# Films that contain molybdenum and their work function and mean nearest-neighbour distance

Calculations with r2SCAN in the unnamed plane-wave code provided the work function and mean nearest-neighbour distance for the 11 films that contain molybdenum in the following table.

| crystal | crystal structure | film | work function (eV) | mean nearest-neighbour distance (Å) |
|---|---|---|---|---|
| Ti2MoSi6(001) | C222 | 19.4 Å | 3.680 | 2.541 |
| TaMoN(110) | P4/nmm | 8.7 Å | 3.748 | 2.148 |
| Ta5W7Mo2(100) | – | 11 Å, Mo at the surface | 3.970 | 2.682 |
| WMoN(110) | P2/m | 7.4 Å | 4.021 | 2.096 |
| WMo5(100) | P2/m | 8.1 Å | 4.066 | 2.573 |
| WMoN2(11-20) | P3m1 | 8.7 Å | 4.123 | 1.984 |
| W4Mo(0001) | R-3m | 13.6 Å | 4.263 | 2.638 |
| W4Mo3(110) | I4/mmm | 4.4 Å | 4.506 | 2.573 |
| WMo(010) | Cmmm | 4.5 Å | 4.567 | 2.586 |
| TaMo3N4(10-10) | P-3m1 | 9.9 Å | 4.663 | 2.130 |
| W3Mo2(010) | Fmmm | 8.9 Å | 4.796 | 2.672 |

Of all entries, W3Mo2(010) has the largest work function (4.796 eV) and Ti2MoSi6(001) the smallest (3.680 eV). In this set of crystals, the mean nearest-neighbour distance does not follow the work function in any clear way.